The table below lists the effective hole mass and band gap of 7 crystals that contain magnesium, calculated with LDA in SIESTA 5.4.2. All structures were relaxed with rev-vdW-DF2 before these calculations were carried out. No calculation is needed for the mean atomic mass, which is fixed by the formula of each crystal.

| crystal | hole mass (mₑ) | band gap (eV) | mean atomic mass (u) |
|---|---|---|---|
| MgGeO2 (Cm) | 1.752 | 1.4 | 32.23 |
| Mg2Sb2O5 (P-3m1) | 1.539 | 1.0 | 41.35 |
| Mg3PbO4 (I4mm) | 1.373 | 1.3 | 43.01 |
| MgGeSn2O4 (Cm) | 1.529 | 1.4 | 49.79 |
| MgSn3O4 (Cm) | 2.160 | 1.2 | 55.55 |
| MgSn5O6 (P4mm) | 1.137 | 0.7 | 59.49 |
| MgPbO2 (P4mm) | 1.312 | 1.5 | 65.88 |

No clear relation between mean atomic mass and band gap is seen in this table.